The table below lists 11 crystals of space group Imm2 with their maximum zone-centre phonon frequency without LO shift, Poisson's ratio and mean nearest-neighbour distance, all calculated with r2SCAN in the unnamed code.

<table>
<tr><th>crystal</th><th>max. phonon at Γ, no LO shift (cm⁻¹)</th><th>Poisson's ratio</th><th>mean nearest-neighbour distance (Å)</th></tr>
<tr><td>In2AuSb3</td><td>166</td><td>0.4228</td><td>2.726</td></tr>
<tr><td>TaNbSb2</td><td>228</td><td>0.3301</td><td>2.791</td></tr>
<tr><td>Cu2GeTe3</td><td>220</td><td>0.3025</td><td>2.566</td></tr>
<tr><td>In3As2P</td><td>310</td><td>0.2850</td><td>2.589</td></tr>
<tr><td>In3AsP2</td><td>326</td><td>0.2849</td><td>2.570</td></tr>
<tr><td>Ga2InN3</td><td>665</td><td>0.2834</td><td>1.977</td></tr>
<tr><td>GaIn2Sb3</td><td>205</td><td>0.2663</td><td>2.719</td></tr>
<tr><td>NbMoN2</td><td>578</td><td>0.2477</td><td>2.192</td></tr>
<tr><td>YSc2In2N5</td><td>612</td><td>0.2440</td><td>2.286</td></tr>
<tr><td>VMoN2</td><td>643</td><td>0.2311</td><td>2.112</td></tr>
<tr><td>TaNbN2</td><td>596</td><td>0.2007</td><td>2.217</td></tr>
</table>

Crystals with a larger mean nearest-neighbour distance tend to have a higher Poisson's ratio as well, though not in every case. The trend does not hold for GaIn2Sb3 and Cu2GeTe3. The mean nearest-neighbour distance is 2.719 Å for GaIn2Sb3 and 2.566 Å for Cu2GeTe3, while the Poisson's ratio is 0.2663 for GaIn2Sb3, which is lower than the 0.3025 of Cu2GeTe3.